**Calculated maximum shift of a host atom and outward shift of the neighbours of point defects in crystals that contain tantalum**

The table lists the maximum shift of a host atom and outward shift of the neighbours of 10 point defects in crystals that contain tantalum, calculated with SevenNet-l3i5 in SevenNet.

```
crystal    crystal structure                                               defect  max. shift of a host atom (Å)  mean outward shift of neighbours (Å)
Ta3VO10                  P-4           Ta vacancy (6-fold site), cell of 27 atoms                          0.833                                  0.20
TaNbV2O10                 Pm            O vacancy (site 8 of 8), cell of 27 atoms                          0.314                                  0.31
Li2TaNbO6                 R3    Nb-on-Li antisite (site 2 of 2), cell of 40 atoms                          0.197                                  0.00
TaSnS2              P6_3/mmc                         Ta vacancy, cell of 31 atoms                          0.145                                  0.00
Li3TaO4                I-43m  O vacancy (next to 3 Li and 3 Ta), cell of 31 atoms                          0.126                                  0.03
NaLiTa2O6                 R3                  Na-on-Li antisite, cell of 40 atoms                          0.124                                  0.07
TaNb5AsP5                 Cm            P vacancy (site 1 of 5), cell of 35 atoms                          0.066                                  0.01
TaAl                  P4/mmm                         Ta vacancy, cell of 31 atoms                          0.058                                 −0.03
TiTaAlC                P-3m1           C vacancy (next to 6 Ta), cell of 31 atoms                          0.043                                 −0.03
Ta3CN2                  Pmm2      C-on-N antisite (site 3 of 3), cell of 24 atoms                          0.043                                 −0.01
```

Crystals with a larger maximum shift of a host atom mostly have a larger outward shift of the neighbours as well. The Nb-on-Li antisite in Li2TaNbO6 and the Na-on-Li antisite in NaLiTa2O6 go against this: the Nb-on-Li antisite in Li2TaNbO6 has the larger maximum shift of a host atom (0.197 Å against 0.124 Å), yet its outward shift of the neighbours is smaller (0.00 Å against 0.07 Å). Crystals that contain oxygen (5 of them) have an average outward shift of the neighbours of 0.12 Å, and the others one of −0.01 Å.